# Progress table: phonon-limited resistivity at 300 K and density of states near the Fermi level of crystals that contain silicon

In this round I calculated phonon-limited resistivity at 300 K and density of states near the Fermi level for 8 crystals that contain silicon using the unnamed plane-wave code with PBEsol, and I list the values here. The column of mean atomic mass is derived from the formula of each crystal rather than calculated.

```
crystal,resistivity from phonons at 300 K (μΩ cm),mean atomic mass (u),DOS within 0.2 eV of the Fermi level (states/eV per atom)
ZrTa2NbSi2 (Fmm2),32,100,0.6
TiSiGe (Fdd2),13,50,0.4
ZrTiSi3Ge (C2),14,49,0.3
TaNbSi4 (P4/mmm),11,64,0.3
ZrTaSi2 (P4/mmm),45,82,0.5
WMoSi4 (Cmmm),13,65,0.1
HfSi2 (P6_422),16,78,0.4
Ta3NbSi2 (Fmm2),39,115,0.6
```

Broadly, a crystal with a higher density of states near the Fermi level also has a higher phonon-limited resistivity at 300 K in these results. The trend does not hold for ZrTa2NbSi2 and ZrTaSi2. Although the density of states near the Fermi level of ZrTa2NbSi2 is higher (0.6 states/eV per atom compared with 0.5 states/eV per atom), its phonon-limited resistivity at 300 K of 32 μΩ cm is lower than the 45 μΩ cm of ZrTaSi2. Of the crystals in the table, ZrTaSi2 has the highest phonon-limited resistivity at 300 K (45 μΩ cm) and TaNbSi4 the lowest phonon-limited resistivity at 300 K (11 μΩ cm).